## Calculated ionisation energy, minimum direct gap and surface energy of films that contain tin

The ionisation energy, minimum direct gap and surface energy below were calculated for 10 films that contain tin with PBEsol, using VASP 6.6.1.

| crystal | crystal structure | film | ionisation energy (eV) | minimum direct gap (eV) | surface energy (J/m²) |
|---|---|---|---|---|---|
| KSn2AsBr2(11-20) | P-6m2 | 6.3 Å | 4.40 | 0.28 | 0.3 |
| Sn4PbSe5(110) | I4/mmm | 12.0 Å | 4.09 | 0.40 | 0.2 |
| GeSnTe2(11-20) | R3m | 10.7 Å | 4.60 | 0.51 | 0.4 |
| Cd2SnO4(010) | Pbam | 14.9 Å | 5.94 | 0.54 | 1.0 |
| SnPbTeSe(11-20) | R3m | 8.7 Å | 4.61 | 0.78 | 0.3 |
| PbSnS2(110) | P4/mmm | 5.8 Å | 4.30 | 1.31 | 0.1 |
| MgSnN2(11-20) | P3m1 | 3.4 Å | 5.59 | 1.36 | 1.3 |
| ZnSnO3(001) | C2/m | 22.6 Å | 7.78 | 1.71 | 0.9 |
| Sr2HfSnO6(100) | I4/m | 8.5 Å | 6.03 | 2.52 | 1.3 |
| SnF2(111) | fluorite | 6.7 Å | 5.51 | 3.97 | 0.1 |

By and large, the crystals with the higher ionisation energy are also those with the higher surface energy. Against this tendency, the ionisation energy of SnF2(111) exceeds that of KSn2AsBr2(11-20) (5.51 eV against 4.40 eV), while its surface energy is lower: 0.1 J/m² against 0.3 J/m². The tendency also fails for ZnSnO3(001) and MgSnN2(11-20). Although the ionisation energy of ZnSnO3(001) is higher (7.78 eV against 5.59 eV), its surface energy is lower (0.9 J/m² against 1.3 J/m²). Averaged over the 3 crystals that contain oxygen, the surface energy is 1.1 J/m². Over the remaining crystals it is 0.4 J/m².